### Formation energy, maximum zone-centre phonon frequency without LO shift and minimum optical phonon frequency across crystals that contain nitrogen

The table lists formation energy, maximum zone-centre phonon frequency without LO shift and minimum optical phonon frequency for 6 crystals that contain nitrogen. All values were calculated with PBEsol in Quantum ESPRESSO 7.5.

| crystal | structure | formation energy (eV/atom) | max. phonon at Γ, no LO shift (cm⁻¹) | min. optical phonon at Γ (cm⁻¹) |
|---|---|---|---|---|
| YSc4N5 | I4/m | −2.0164 | 568 | 198.4 |
| Ti4AlN3 | P6_3/mmc | −1.6618 | 624 | 69.3 |
| InBPN | R3m | −0.2357 | 954 | 140.3 |
| Sc2AlN3 | Cmc2_1 | −1.7427 | 710 | 214.8 |
| CaMoN2 | P6_3/mmc | −1.1238 | 755 | 118.1 |
| MgGa2GeN4 | Pmm2 | −0.5760 | 756 | 137.7 |

The highest formation energy in the table belongs to InBPN. The lowest belongs to YSc4N5. Maximum zone-centre phonon frequency without LO shift and formation energy tend to go together. Where the maximum zone-centre phonon frequency without LO shift is higher, the formation energy is usually higher too. Sc2AlN3 and Ti4AlN3 are one exception. The maximum zone-centre phonon frequency without LO shift of Sc2AlN3 is higher (710 cm⁻¹ against 624 cm⁻¹). But its formation energy is lower (−1.7427 eV/atom against −1.6618 eV/atom).